This table covers 11 point defects in crystals that contain niobium. Its columns give the change in volume per atom and density of states near the Fermi level. The numbers come from r2SCAN calculations run in the unnamed code.

```
crystal	crystal structure	defect	change in volume (%)	DOS within 0.4 eV of the Fermi level (states/eV per atom)
NbSiC2	P3m1	As-doped, cell of 36 atoms	2.811	0.348
Nb2C	CdI2 type	B-doped, −1% biaxial strain in the (0001) plane, cell of 27 atoms	0.219	0.427
TaNb2N3	Amm2	20% W	-0.488	0.078
NbC	rock salt	6.25% N	-0.210	0.340
NbWSi2C4	P3m1	N-doped, cell of 32 atoms	-0.620	0.304
NbB	Cmcm	P-doped, cell of 28 atoms	1.852	0.275
ZrHfNbN3	Imm2	Ta-doped, cell of 30 atoms	-0.693	0.306
NbO	Pm-3m	N-doped, cell of 24 atoms	0.091	0.317
ZrHf2NbN4	Cmmm	F-doped, cell of 32 atoms	1.189	0.326
Nb5Si3	P6_3/mcm	10% Hf	1.218	0.698
Ta5NbN6	Pm	Sb-doped, cell of 24 atoms	1.796	0.145
```

Which crystal has the largest change in volume per atom? The answer is As-doped NbSiC2, with 2.811 %. The smallest change in volume per atom is found for Ta-doped ZrHfNbN3, with -0.693 %. Sorting the crystals by density of states near the Fermi level does not sort them by change in volume per atom. No clear link between the two appears here.